Calculations with SevenNet-l3i5 in SevenNet give the bulk modulus and Poisson's ratio of 8 crystals that contain caesium, collected in the table below.

| crystal | structure | bulk modulus (GPa) | Poisson's ratio |
|---|---|---|---|
| CsAlSiO4 | Pnc2 | 55.95 | 0.27 |
| Cs2HgPbF6 | P4/mmm | 45.87 | 0.34 |
| CsLiCrO4 | F-43m | 26.36 | 0.34 |
| Cs2CuPBr6 | P4/mmm | 22.94 | 0.25 |
| CsRb3K2Br6 | Cmmm | 14.31 | 0.33 |
| Cs3K2AgSb2 | R-3m | 9.57 | 0.26 |
| Cs2TaCl6 | Fm-3m | 8.97 | 0.35 |
| Cs2HfI3Br3 | R3m | 7.48 | 0.31 |

No clear pattern links bulk modulus and Poisson's ratio among these crystals. Looking at bulk modulus alone, CsAlSiO4 leads with 55.95 GPa, and Cs2HfI3Br3 trails with 7.48 GPa.